### Table of band gaps for crystals of space group P4/mbm

The table below gives the band gaps of 10 crystals of space group P4/mbm, as calculated with G0W0@PBE in VASP. The crystal structures had previously been relaxed with PBEsol, and these calculations were made on the relaxed structures. The mean atomic mass is not a result of the calculations. It follows directly from the chemical formula.

```
crystal  band gap (eV)  mean atomic mass (u)
CsPbI3            2.09                144.16
KAlF4            11.47                 23.68
AgNbO3            1.86                 49.75
NaNbO3            2.69                 32.78
Cs2ClF            7.48                 80.07
Cs2BrF            6.56                 91.18
SrTiO3            3.30                 36.70
LiTaO3            3.61                 47.18
NaTaO3            3.52                 50.39
Cs2IF             5.39                102.93
```

The values of band gap lie between 1.86 eV, found for AgNbO3, and 11.47 eV, found for KAlF4. Comparison of the mean atomic mass with the band gap reveals no consistent tendency in either direction.